# Computed minimum direct gaps of crystals of space group Pmn2_1

We calculated the minimum direct gaps of 7 crystals of space group Pmn2_1 with PBEsol in SIESTA, and the table collects the results. Before these calculations, the crystal structures had been relaxed with PBE. Unlike the other columns, the mean atomic mass comes directly from the formula, not from the calculations.

```
crystal  minimum direct gap (eV)  mean atomic mass (u)
GaAlN2                      2.79                    31
GaAlP2                      1.45                    40
TiWO5                       1.77                    45
HfTiO4                      2.08                    48
TaNbO5                      2.72                    51
ZrHfO4                      3.55                    56
GaAlAs2                     0.94                    62
```

Sorting the crystals by minimum direct gap gives no clear pattern in their mean atomic mass. A mean minimum direct gap of 2.53 eV holds for the 4 crystals that contain oxygen, against 1.73 eV for the rest.